**Substitution energy and maximum atomic spin moment across nitrogen-doped crystals**

For 14 nitrogen-doped crystals we now have substitution energy and maximum atomic spin moment, calculated at the PBEsol level in the unnamed code. They are all in the table.

| crystal | crystal structure | defect | substitution energy (eV) | max. spin moment of an atom (μB) |
|---|---|---|---|---|
| NbVC2 | P-6m2 | N-doped, cell of 36 atoms | -2.313 | 0.157 |
| WSeS | – | N-doped, sheet, cell of 36 atoms | 1.663 | 0.202 |
| MnB2 | P6/mmm | N-doped, cell of 24 atoms | 2.007 | 2.115 |
| Ni3TeO6 | R3 | N-doped, cell of 40 atoms | 2.754 | 1.556 |
| Zn4SiSnO8 | F-43m | N-doped, cell of 56 atoms | 4.468 | 0.318 |
| Si3GeO8 | Cmmm | N-doped, cell of 48 atoms | 4.624 | 0.531 |
| GeO2 | P4_12_12 | N-doped, cell of 24 atoms | 4.699 | 0.600 |
| K2TaSbO6 | Fm-3m | N-doped, cell of 40 atoms | 5.093 | 0.490 |
| BaTiO3 | Pmm2 | N-doped, +0.8% biaxial strain in the (100) plane, cell of 40 atoms | 5.157 | 0.510 |
| KNaTa2O6 | P4/mmm | N-doped, cell of 40 atoms | 5.240 | 0.521 |
| Sr2TaGaO6 | I4/m | N-doped, cell of 30 atoms | 5.243 | 0.507 |
| NaLiNb2O6 | R3 | N-doped, cell of 40 atoms | 5.309 | 0.547 |
| La5YO9 | Cm | N-doped, cell of 30 atoms | 5.580 | 0.606 |
| MgZn3O4 | Cm | N-doped, −2.4% biaxial strain in the (11-20) plane, cell of 32 atoms | 5.682 | 0.460 |

In this table, substitution energy and maximum atomic spin moment don't show any clear relation.

For the record: neutral defects only, and the energies assume atoms are exchanged with the pure elements.